For 7 crystals that contain tungsten, we calculated the minimum optical phonon frequency, Debye temperature and Young's modulus with PBE as implemented in SIESTA 5.4.2.

```
crystal	min. optical phonon at Γ (cm⁻¹)	elastic Debye temperature (K)	Young's modulus (GPa)
HfWO4 (P4/mmm)	81.8	482	296.6
NbWO4 (Cmmm)	124.2	564	311.4
WP (WC type)	389.1	459	350.5
TiNbW2O8 (Pmmm)	32.4	551	280.9
WO3 (ReO3 type)	-272.1	590	323.6
NbW3 (Fm-3m)	170.1	353	308.4
TiAl6W (P4/mmm)	127.6	551	221.2
```

The minimum optical phonon frequency is highest for WP and lowest for WO3. There is a tendency for the minimum optical phonon frequency to be lower where the Debye temperature is higher. NbWO4 and TiNbW2O8 run against this tendency. NbWO4 has the higher Debye temperature of the two (564 K against 551 K), yet its minimum optical phonon frequency is higher (124.2 cm⁻¹ against 32.4 cm⁻¹). A negative value in the phonon table stands for an imaginary frequency. Such a mode signals that this form of the structure is not stable.